Hafnium-doped crystals: calculated change in volume per atom and maximum gap near the Fermi level

Below are calculated values of the change in volume per atom and maximum gap near the Fermi level for 14 hafnium-doped crystals. The method is PBEsol, and the program is the unnamed code.

| crystal | crystal structure | defect | change in volume (%) | max. gap near the Fermi level (eV) |
|---|---|---|---|---|
| TiO2 | Pnma | Hf-doped, cell of 24 atoms | 3.3 | 2.62 |
| Na3VO4 | I-42m | Hf-doped, +2.4% biaxial strain in the (001) plane, cell of 32 atoms | 2.8 | 3.77 |
| PbTiO3 | P4mm | Hf-doped, cell of 40 atoms | 0.9 | 2.34 |
| InGaZnO4 | R3m | Hf-doped, cell of 49 atoms | 0.7 | 1.21 |
| ScPtSb | half-Heusler | Hf-doped, cell of 48 atoms | 0.1 | 0.69 |
| YSc4InN6 | Cm | Hf-doped, cell of 24 atoms | 0.0 | 0.58 |
| YSc2InN4 | I4/mmm | Hf-doped, cell of 32 atoms | 0.0 | 0.55 |
| ZrSiO4 | I4_1/amd | Hf-doped, cell of 48 atoms | -0.2 | 4.71 |
| BaSrZrTiO6 | P4_2/m | Hf-doped, cell of 40 atoms | -0.2 | 2.49 |
| BaSrZr2O6 | I-42m | Hf-doped, cell of 40 atoms | -0.2 | 3.58 |
| Bi2Sb4Te7Se2 | P1 | Hf-doped, cell of 30 atoms | -0.7 | 0.33 |
| CaF2 | fluorite | Hf-doped, cell of 24 atoms | -0.7 | 6.84 |
| Y3Sc2InN6 | P3m1 | Hf-doped, cell of 36 atoms | -1.3 | 0.34 |
| YS2 | C2/m | Hf-doped, cell of 24 atoms | -2.5 | 1.48 |

The change in volume per atom of Hf-doped TiO2 is 3.3 %, the largest in the table. The change in volume per atom of Hf-doped YS2 is -2.5 %, the smallest. For these crystals, the change in volume per atom and the maximum gap near the Fermi level appear unrelated. The mean change in volume per atom is 1.0 % for the 7 crystals that contain oxygen. It is -0.7 % for the remaining crystals.